Calculations with PW91 in Elk were carried out for 12 crystals of two elements, and the resulting minimum direct gaps are collected in the table. Prior to these calculations, the geometries were relaxed using another method, PBEsol. No calculation is needed for the mean atomic mass, which is fixed by the formula of each crystal.

| crystal | structure | minimum direct gap (eV) | mean atomic mass (u) |
|---|---|---|---|
| BP | zinc blende | 3.4 | 20.89 |
| NaF | rock salt | 6.4 | 20.99 |
| Na3As | P6_3/mmc | 0.2 | 35.97 |
| Si3Ge | P-4m2 | 0.6 | 39.22 |
| GaN | rock salt | 2.8 | 41.87 |
| SrF2 | fluorite | 7.2 | 41.87 |
| SiGe | zinc blende | 1.6 | 50.36 |
| YN | rock salt | 0.5 | 51.46 |
| HfO2 | rutile | 4.0 | 70.16 |
| CsF | rock salt | 5.8 | 75.95 |
| RbBr | CsCl type | 4.4 | 82.69 |
| CsCl | rock salt | 5.1 | 84.18 |

No clear relation between mean atomic mass and minimum direct gap is seen in this table. The smallest minimum direct gap is obtained for Na3As (0.2 eV) and the largest minimum direct gap for SrF2 (7.2 eV). A pair with nearly identical mean atomic mass is BP and NaF, at 20.89 u and 20.99 u. Their values of minimum direct gap, 3.4 eV and 6.4 eV, are quite different. Averaged over the 3 crystals that contain fluorine, the minimum direct gap comes to 6.5 eV, while the other crystals give a mean of 2.5 eV.